## Crystals of space group R-3c: net spin moments per atom

I ran r2SCAN calculations in the unnamed plane-wave code on 8 crystals of space group R-3c, and the table below collects their net spin moments per atom. Structures had been relaxed with PBEsol prior to these runs. Mean atomic masses come from the chemical formulas and are not part of the computed results.

| crystal | mean atomic mass (u) | net moment per atom (μB) |
|---|---|---|
| Fe3C | 44.89 | 1.67 |
| Mn2O3 | 31.57 | 1.51 |
| FeCO3 | 23.17 | 0.80 |
| Cr2O3 | 30.40 | 0.00 |
| CrF3 | 27.25 | 0.75 |
| NiCO3 | 23.74 | 0.40 |
| Cu2F3 | 36.82 | 0.20 |
| Cu2Br3 | 73.36 | 0.20 |

Fe3C has the largest net spin moment per atom here (1.67 μB), while Cr2O3 has the smallest (0.00 μB). I find no clear link between the mean atomic mass and the net spin moment per atom for these crystals.